**Work function and density of states near the Fermi level across films with (111) faces**

The table below lists work function and density of states near the Fermi level for 16 films with (111) faces. All values were calculated with PBEsol in Quantum ESPRESSO 7.5.

| crystal | crystal structure | film | work function (eV) | DOS within 0.2 eV of the Fermi level (states/eV per atom) |
|---|---|---|---|---|
| Ir2Ru3(111) | – | 11 Å, Ir at the surface | 5.40 | 1.12 |
| Fe(111) | fcc | 5.9 Å | 5.36 | 1.77 |
| Ni2Cu3(111) | – | 10 Å, Ni at the surface | 5.27 | 1.00 |
| TiPd3(111) | Cu3Au type | 6.7 Å | 5.02 | 0.48 |
| Fe3Pt(111) | Cu3Au type | 6.4 Å | 5.02 | 1.27 |
| Cu(111) | fcc | 16.4 Å | 4.96 | 0.31 |
| TaRu3(111) | Cu3Au type | 4.5 Å | 4.81 | 1.17 |
| Mn3Ge(111) | Cu3Au type | 10.4 Å | 4.74 | 1.28 |
| Ni3W2Si4(111) | – | 9 Å, W at the surface | 4.73 | 0.87 |
| NiSi2(111) | fluorite | 12.4 Å | 4.56 | 0.30 |
| Sc5Al6In9(111) | – | 13 Å, Al at the surface | 4.21 | 0.52 |
| Ta(111) | bcc | 6.6 Å | 3.87 | 1.15 |
| TaCo2Si3(111) | – | 12 Å, Ta at the surface | 3.77 | 0.34 |
| LaIn3(111) | Cu3Au type | 10.8 Å | 3.58 | 0.55 |
| TiW3(111) | – | 7 Å, Ti at the surface | 3.41 | 1.15 |
| La3Mg(111) | – | 9 Å, La at the surface | 3.10 | 1.32 |

For work function, Ir2Ru3(111) is at the top with 5.40 eV. La3Mg(111) is at the bottom with 3.10 eV. Knowing the density of states near the Fermi level of a crystal here tells you little about its work function. The density of states near the Fermi level hardly differs between TaRu3(111) and TiW3(111) (1.17 states/eV per atom and 1.15 states/eV per atom). The work function does: 4.81 eV for TaRu3(111), 3.41 eV for TiW3(111).